# The mean nearest-neighbour distance and formation energy of crystals that contain tin

With r2SCAN in the unnamed code, the mean nearest-neighbour distance and formation energy were calculated for 12 crystals that contain tin. The results are listed in the table. The column of mean atomic mass comes from the formula, not from the calculations.

```
crystal	structure	mean atomic mass (u)	mean nearest-neighbour distance (Å)	formation energy (eV/atom)
Si4Ge2SnC3	P3m1	41.23	2.10	0.09
Si8Ge2SnC	P1	41.72	2.21	0.19
Zr2GeSnO8	I-4	41.81	1.92	-2.77
Zn2SnO3	P3m1	49.58	2.02	-1.33
MoSnS4	I-4	57.15	2.28	-0.41
Nb3Co3Si2GeSn	Pm	70.30	2.38	-0.23
Ge2Sn3C	P3m1	85.57	2.43	0.48
MgSn3	Cu3Au type	95.11	3.30	0.10
Cs3Sn2PbBr9	P-3m1	104.17	3.16	-1.51
Ag7AuSn	Imm2	118.97	2.90	-0.01
In2SnTe	I-42d	118.99	2.84	-0.24
AuPtSn2	P-3m1	157.37	2.76	-0.36
```

The formation energy ranges from -2.77 eV/atom for Zr2GeSnO8 to 0.48 eV/atom for Ge2Sn3C. A clear link between mean nearest-neighbour distance and formation energy is not seen here.

It cannot be concluded from calculations of this kind that every crystal listed can be made. Some of them exist only on paper.